The gap between filled and empty levels and maximum atomic spin moment of point defects in crystals that contain silicon

The following table gathers calculated gap between filled and empty levels and maximum atomic spin moment for 10 point defects in crystals that contain silicon. The calculations were performed in VASP 6.6.1 at the r2SCAN+rVV10 level. The calculations start from structures that had been relaxed with PBEsol.

<table>
<tr><th>crystal</th><th>crystal structure</th><th>defect</th><th>gap between filled and empty levels (eV)</th><th>max. spin moment of an atom (μB)</th></tr>
<tr><td>Si6Ge5Sn</td><td>P3m1</td><td>Mn-doped, cell of 36 atoms</td><td>0.03</td><td>3.4</td></tr>
<tr><td>Mg2SiGeN4</td><td>P2_1</td><td>Fe-doped, cell of 32 atoms</td><td>0.33</td><td>3.2</td></tr>
<tr><td>Al2SiO5</td><td>P-1</td><td>Si vacancy (site 1 of 2), cell of 31 atoms</td><td>0.96</td><td>0.7</td></tr>
<tr><td>La2Ti2SiO9</td><td>C2/m</td><td>Ti vacancy (site 1 of 2), cell of 27 atoms</td><td>0.00</td><td>0.6</td></tr>
<tr><td>TiSi3O8</td><td>Immm</td><td>As-doped, cell of 36 atoms</td><td>0.56</td><td>0.4</td></tr>
<tr><td>ZnCdSiO4</td><td>I2_12_12_1</td><td>Cd vacancy, cell of 27 atoms</td><td>0.00</td><td>0.2</td></tr>
<tr><td>CaSiO3</td><td>P-1</td><td>Ga-doped, cell of 30 atoms</td><td>0.00</td><td>0.2</td></tr>
<tr><td>Si3N4</td><td>I-43d</td><td>N vacancy, cell of 27 atoms</td><td>0.00</td><td>0.1</td></tr>
<tr><td>Si3Ge</td><td>P3m1</td><td>Ge vacancy (site 1 of 3), cell of 47 atoms</td><td>0.00</td><td>0.0</td></tr>
<tr><td>Si5Ge4Sn3</td><td>P3m1</td><td>Si vacancy (site 4 of 5), cell of 35 atoms</td><td>0.00</td><td>0.0</td></tr>
</table>

The gap between filled and empty levels and the maximum atomic spin moment broadly rise together: where the one is larger, the other is usually larger as well. Compare the Si vacancy in Al2SiO5 with Mn-doped Si6Ge5Sn: the gap between filled and empty levels is larger for the Si vacancy in Al2SiO5 (0.96 eV, against 0.03 eV), whereas the maximum atomic spin moment is smaller (0.7 μB, against 3.4 μB). Averaged over the 4 crystals that contain germanium, the maximum atomic spin moment is 1.6 μB, compared with 0.4 μB for the others.